**Values of lattice parameter a, Debye temperature and Young's modulus for crystals with the antifluorite structure**

The table below lists the lattice parameter a, Debye temperature and Young's modulus of 6 crystals with the antifluorite structure, calculated with AM05 in VASP 6.6.1.

| crystal | a (Å) | elastic Debye temperature (K) | Young's modulus (GPa) |
|---|---|---|---|
| K2O | 6.40 | 278.84 | 34.09 |
| Mg2Pb | 6.88 | 215.51 | 50.63 |
| Mg2Ge | 6.38 | 440.14 | 102.06 |
| Rb2O | 6.77 | 167.22 | 23.44 |
| Mg2Sn | 6.77 | 304.78 | 66.30 |
| Mg2Si | 6.33 | 571.74 | 109.82 |

There is a general tendency for the Young's modulus to be higher when the Debye temperature is higher. Against this tendency, the Young's modulus of K2O is lower than that of Mg2Pb, 34.09 GPa as opposed to 50.63 GPa, even though K2O has the higher Debye temperature of the two (278.84 K as opposed to 215.51 K). For the series Mg2Si 571.74 K, Mg2Ge 440.14 K, Mg2Sn 304.78 K, Mg2Pb 215.51 K, whose members differ only in one element taken from successive periods of the same group, the Debye temperature decreases at every step.